Table of shortest interatomic distance and density: crystals with the rock-salt structure

For 8 crystals with the rock-salt structure, shortest interatomic distance and density were calculated with PBE, using the unnamed plane-wave code. The table gives the results.

| crystal | shortest distance (Å) | density (g/cm³) |
|---|---|---|
| RbBr | 3.51 | 3.2 |
| CdTe | 3.06 | 6.9 |
| BeTe | 2.68 | 5.9 |
| PdGe | 2.61 | 8.4 |
| LaN | 2.65 | 6.8 |
| EuO | 2.53 | 8.6 |
| LaAs | 3.10 | 6.0 |
| AgI | 3.08 | 6.7 |

Of all entries, RbBr shows the largest shortest interatomic distance (3.51 Å) and EuO the smallest (2.53 Å). Sorting by shortest interatomic distance brings out an inverse trend. A larger shortest interatomic distance generally means a lower density. AgI and BeTe go against this. AgI has the larger shortest interatomic distance (3.08 Å against 2.68 Å), yet its density is higher: 6.7 g/cm³ against 5.9 g/cm³.

PBE usually gives volumes slightly larger than measured, and so densities slightly too low.